The table below lists the band gap, electron affinity and ionisation energy of 7 films with (110) faces that contain phosphorus. I calculated all values with PBE+D3(BJ) in CP2K. The crystal structures come from an earlier relaxation with PBE.

```
crystal           crystal structure                     film  band gap (eV)  electron affinity (eV)  ionisation energy (eV)
LiZnP(110)                        –  14 Å, Li at the surface           1.19                     3.0                    4.21
Li5Zn7In2P7(110)                  –  14 Å, In at the surface           0.85                     3.0                    3.89
Al3PN2(110)                  Cmc2_1                   15.1 Å           2.37                     3.5                    5.83
Li5Zn7Ag2P7(110)                  –  14 Å, Ag at the surface           0.58                     4.0                    4.62
InP(110)                zinc blende                   10.5 Å           1.05                     4.2                    5.21
Li5Zn7Cu2P7(110)                  –  14 Å, Cu at the surface           0.56                     4.3                    4.83
Tl2AsP(110)                       –    9 Å, P at the surface           0.35                     4.6                    4.92
```

Of all entries, Al3PN2(110) has the largest band gap, at 2.37 eV, and Tl2AsP(110) the smallest, at 0.35 eV. I see a tendency for band gap and electron affinity to move in opposite directions, with some exceptions. There are exceptions, such as Al3PN2(110) and Li5Zn7In2P7(110): Al3PN2(110) has the larger band gap (2.37 eV against 0.85 eV), yet its electron affinity is larger (3.5 eV against 3.0 eV).